## Table of maximum atomic spin moment, lattice parameter a and formation energy for crystals of space group P3m1 that contain antimony

VASP was used with PBEsol to calculate the maximum atomic spin moment, lattice parameter a and formation energy of the 7 crystals of space group P3m1 that contain antimony tabulated below.

```
crystal      max. spin moment of an atom (μB)  a (Å)  formation energy (eV/atom)
FeNiSbCl                                 2.52   3.35                        0.09
MnPdBiSb                                 3.36   4.18                       -0.10
Mn3Co2PtSb3                              3.44   4.13                       -0.15
YbMn2BiSb                                3.73   4.39                       -0.14
Mn3Cu3Sb2P                               3.91   4.14                        0.17
Mn3Cu3BiSb2                              3.92   4.27                        0.22
EuCd2SbP                                 6.58   4.49                       -0.53
```

- In most cases, the entries with a larger maximum atomic spin moment are also those with a larger lattice parameter a.
- Mn3Co2PtSb3 and MnPdBiSb go against this tendency. The maximum atomic spin moment of Mn3Co2PtSb3 is larger (3.44 μB compared with 3.36 μB), but its lattice parameter a, at 4.13 Å, is smaller than the 4.18 Å of MnPdBiSb.
- At 4.49 Å, the lattice parameter a of EuCd2SbP is the largest in the table, whereas that of FeNiSbCl, at 3.35 Å, is the smallest.